The table lists the maximum atomic spin moment and distance to the site's neighbours of 9 silver-doped crystals. All values were calculated with PBE in VASP.

| crystal | crystal structure | defect | max. spin moment of an atom (μB) | mean distance to neighbours (Å) |
|---|---|---|---|---|
| GdPtBi | half-Heusler | Ag-doped, cell of 24 atoms | 6.8 | 2.9959 |
| K2MnTe2 | Ibam | Ag-doped, cell of 30 atoms | 4.2 | 2.8730 |
| Fe2CoPt | Pmm2 | Ag-doped, cell of 24 atoms | 2.8 | 2.7657 |
| MgVAs2 | P6_3/mmc | Ag-doped, cell of 32 atoms | 0.9 | 2.7985 |
| MgF2 | rutile | Ag-doped, +1.5% biaxial strain in the (001) plane, cell of 24 atoms | 0.6 | 2.2214 |
| Mg3ZnF8 | Pmmm | Ag-doped, cell of 36 atoms | 0.6 | 2.2123 |
| Mg3Zn2O5 | R-3m | Ag-doped, cell of 40 atoms | 0.4 | 2.2738 |
| MgZn2Cd2O5 | R3m | Ag-doped, cell of 30 atoms | 0.3 | 2.2271 |
| ZnGeN2 | R3m | Ag-doped, cell of 28 atoms | 0.2 | 2.1906 |

As a rule, a larger maximum atomic spin moment goes with a larger distance to the site's neighbours in this table. Ag-doped Mg3ZnF8 and Ag-doped MgZn2Cd2O5 go against this tendency. The maximum atomic spin moment of Ag-doped Mg3ZnF8 is larger, at 0.6 μB against 0.3 μB. Yet its distance to the site's neighbours is smaller, at 2.2123 Å against 2.2271 Å.

The 4 crystals that contain zinc have a mean distance to the site's neighbours of 2.2260 Å. The remaining crystals have a mean of 2.7309 Å. No crystal in the table has a distance to the site's neighbours above that of Ag-doped GdPtBi, which is 2.9959 Å. None has a distance to the site's neighbours below that of Ag-doped ZnGeN2, which is 2.1906 Å.